## Substitution energy and distance to the site's neighbours of gallium-doped crystals

For 7 gallium-doped crystals we calculated the substitution energy and distance to the site's neighbours with PBE, running GPAW, and the results are summarised below.

| crystal | crystal structure | defect | substitution energy (eV) | mean distance to neighbours (Å) |
|---|---|---|---|---|
| Si7Ge5 | Cm | Ga-doped, cell of 24 atoms | 0.5 | 2.43 |
| SiGe3 | P3m1 | Ga-doped, cell of 32 atoms | 0.2 | 2.44 |
| Cd3Se2S | P-3m1 | Ga-doped, cell of 24 atoms | 0.0 | 2.76 |
| Si3Ge7 | R3m | Ga-doped, cell of 30 atoms | 0.2 | 2.47 |
| Si5Ge3 | R3m | Ga-doped, cell of 32 atoms | 0.5 | 2.43 |
| WGe2 | I4/mmm | Ga-doped, cell of 27 atoms | -0.2 | 2.75 |
| Si7Ge | Pm | Ga-doped, cell of 32 atoms | 0.5 | 2.44 |

The distance to the site's neighbours hardly separates Ga-doped Si7Ge5 (2.43 Å) from Ga-doped SiGe3 (2.44 Å), yet their substitution energies are 0.5 eV and 0.2 eV. Crystals with a larger distance to the site's neighbours tend to have a lower substitution energy. Compare Ga-doped Cd3Se2S and Ga-doped WGe2: 2.76 Å against 2.75 Å for the distance to the site's neighbours, but 0.0 eV against -0.2 eV for the substitution energy, so the substitution energy of Ga-doped Cd3Se2S is higher despite its larger distance to the site's neighbours. The defects are neutral, and their energies are for atoms exchanged with the pure elements.